Below you will find 14 crystals of four elements. Their refractive index and band gap were computed with LDA in VASP 6.6.1. The geometries come from an earlier relaxation with r2SCAN.

```
crystal    structure  long-wavelength refractive index  band gap (eV)
MgCdSi2P4        I-4                              3.16            1.4
CaGaAsO       P6_3mc                              2.94            1.5
Ag2AsPN4         I-4                              2.58            1.3
K2TaNbO6       Fm-3m                              2.49            1.7
Ba2TaBiO6       C2/m                              2.38            2.4
Sr3HfTiO7       I4mm                              2.20            1.8
SrCaTi2O6         R3                              2.18            3.5
Ba2TaAlO6      Fm-3m                              2.17            3.6
HfZn2SiO6         R3                              2.12            3.4
Ca2TaAlO6      Fm-3m                              2.11            3.5
Sr2HfGeO6      Fm-3m                              2.08            4.5
Zn2SiSnO6         R3                              2.08            2.2
CaMgSn2O6         R3                              1.97            2.7
Mg2ZnC3N6       C2/m                              1.96            2.8
```

On the whole, a larger band gap goes with a lower refractive index in this table. Expect some exceptions. The tendency does not hold for Ba2TaAlO6 and CaMgSn2O6. The band gap of Ba2TaAlO6 is 3.6 eV and that of CaMgSn2O6 is 2.7 eV, but the refractive index of Ba2TaAlO6 (2.17) is higher than that of CaMgSn2O6 (1.97). The refractive index ranges from 1.96 for Mg2ZnC3N6 up to 3.16 for MgCdSi2P4. Measured band gaps are usually larger than those calculated with LDA. Keep in mind that not every crystal listed here has necessarily been made. Some are known only from calculations, and these calculations cannot show whether they can be made.